Calculated transverse speed of sound, volume per atom and Young's modulus of crystals that contain magnesium

Calculations with PW91 in SIESTA 5.4.2 provided the transverse speed of sound, volume per atom and Young's modulus of 11 crystals that contain magnesium, which are presented in the following table.

```
crystal    structure  transverse speed of sound (km/s)  volume per atom (Å³)  Young's modulus (GPa)
MgCdTe2         P3m1                               1.6                35.850                  31.26
MgTe       rock salt                               2.6                27.107                  75.04
Mg2SeS           R3m                               2.6                25.453                  46.92
Li2MgPb     P6_3/mmc                               2.2                23.418                  48.60
MgSe       rock salt                               3.3                21.237                 104.65
Mg3P2          P-3m1                               3.5                20.106                  72.33
MgAg       CsCl type                               2.3                18.363                  80.10
MgHg2N2        P-3m1                               1.9                14.498                 100.39
MgZnIn4O8      F-43m                               3.1                13.430                 147.94
MgZn2N2        P-3m1                               3.3                11.231                 151.68
MgO        rock salt                               5.9                 9.788                 278.59
```

In the majority of cases, the crystals of higher Young's modulus are those of smaller volume per atom. MgTe and Li2MgPb go against this tendency. MgTe has the higher Young's modulus of the two (75.04 GPa against 48.60 GPa). Yet its volume per atom is larger: 27.107 Å³ against 23.418 Å³. The comparison of MgSe with MgAg gives a further exception. With 104.65 GPa, the Young's modulus of MgSe is higher than the 80.10 GPa of MgAg, whereas the volume per atom of MgSe, at 21.237 Å³, is larger than that of MgAg, at 18.363 Å³. Among the crystals in the table, MgCdTe2 has the largest volume per atom, at 35.850 Å³, and MgO has the smallest volume per atom, at 9.788 Å³. Volumes calculated with PW91 tend to be slightly larger than measured ones, so the densities come out slightly too low.